Notes on crystals that contain arsenic: bulk modulus, elastic constant C33 and elastic constant C11

This table lists the bulk modulus, elastic constant C33 and elastic constant C11 of 13 crystals that contain arsenic. All values were calculated with PET-OMat-S in UPET 0.3.1.

```
crystal	bulk modulus (GPa)	C33 (GPa)	C11 (GPa)
Rh4SiAs (R-3m)	191.26	243.8	273.30
Co2As (P4/nmm)	159.44	357.0	234.56
Rh4PbAs (R-3m)	150.44	178.9	172.88
In6AsN5 (P31m)	101.15	183.9	166.65
ScVAs2 (R-3m)	91.27	137.8	141.72
Nb2AlAsS4 (P-3m1)	87.87	235.5	145.50
Hf4As4C (I4/mmm)	84.72	118.8	135.80
ZnSiAsP (R3m)	67.80	140.4	99.00
Ga2InAs2P (I-4m2)	59.55	91.6	109.86
Mg3As2 (P-3m1)	53.04	78.2	98.43
LiFeAsO4 (I-4)	51.67	54.2	72.37
AlIn7Sb5As3 (P3m1)	41.57	84.8	68.19
CsHg4As3 (P4/mmm)	21.62	23.5	36.09
```

Rh4SiAs has the highest bulk modulus in the table, at 191.26 GPa. CsHg4As3 has the lowest bulk modulus, at 21.62 GPa. In most cases a higher elastic constant C11 goes with a higher bulk modulus. Take Nb2AlAsS4 and ScVAs2. The elastic constant C11 of Nb2AlAsS4 is higher, 145.50 GPa against 141.72 GPa. But its bulk modulus is lower, 87.87 GPa against 91.27 GPa.